Crystals of four elements and their computed mean nearest-neighbour distance and formation energy

The values of mean nearest-neighbour distance and formation energy below were calculated, not measured. They cover 13 crystals of four elements and were obtained with r2SCAN in VASP.

```
crystal,mean nearest-neighbour distance (Å),formation energy (eV/atom)
BaPdPb2O4 (I4/mmm),2.2658,-1.3017
HfFeNiSi2 (Cccm),2.3443,-0.6226
Ge2Sn2TeSe3 (P4/mmm),2.9536,-0.1867
HfTiW2Si4 (Pm),2.5069,-0.3403
In3B2Sb3As2 (R3m),2.4687,0.3859
VW2Si4Ge2 (C2/m),2.5857,-0.1996
Ba2HfNbO6 (Fm-3m),2.2234,-3.4285
Hf2Nb3C2N3 (Imm2),2.2229,-1.2649
Al3In2SbAs4 (Cm),2.5172,-0.4543
Ta2NbCr3N6 (P31m),1.9370,-0.7499
ZnAl4CdO8 (F-43m),1.9357,-2.8253
CsNaNb2O6 (P4/mmm),2.1800,-2.6263
TiSnPb2O6 (Fm-3m),2.1387,-2.0773
```

As a tendency, a larger mean nearest-neighbour distance goes with a higher formation energy. The tendency does not hold for Ba2HfNbO6 and Ta2NbCr3N6. Ba2HfNbO6 has a larger mean nearest-neighbour distance (2.2234 Å vs. 1.9370 Å). Its formation energy is nonetheless lower (−3.4285 eV/atom vs. −0.7499 eV/atom). Consider Ta2NbCr3N6 and ZnAl4CdO8. Their mean nearest-neighbour distance is almost equal, at 1.9370 Å and 1.9357 Å. Their formation energy is not, at −0.7499 eV/atom and −2.8253 eV/atom.